Below we give the minimum direct gaps for 14 crystals that contain oxygen, as calculated with PBE+D3 in Quantum ESPRESSO 7.5. A preceding relaxation with PBE provides the crystal structures used here. We derive the mean atomic mass from each formula, independently of the calculations.

| crystal | mean atomic mass (u) | minimum direct gap (eV) |
|---|---|---|
| BNO2 (Pmm2) | 14.20 | 0.3 |
| Na2CO3 (C2/m) | 17.66 | 3.9 |
| Na2CaOF2 (P4/mmm) | 23.34 | 2.2 |
| Mg3ZnO4 (Cmmm) | 25.29 | 3.3 |
| SiGeO4 (Cmmm) | 27.45 | 2.6 |
| Na2SeO (P-6m2) | 35.24 | 0.3 |
| ZnO (wurtzite) | 40.69 | 0.8 |
| Sn3CO8 (P3m1) | 41.34 | 0.2 |
| GeSnO4 (I-4) | 42.56 | 3.0 |
| SiSn3O8 (P3m1) | 42.68 | 1.7 |
| Ag2CO3 (C2/m) | 45.96 | 0.5 |
| Lu2Si2O7 (C2/m) | 47.10 | 4.9 |
| SnO2 (I4_1/amd) | 50.24 | 1.6 |
| NaBiO2 (C2/c) | 65.99 | 1.2 |

We find no clear trend linking the mean atomic mass to the minimum direct gap across these crystals.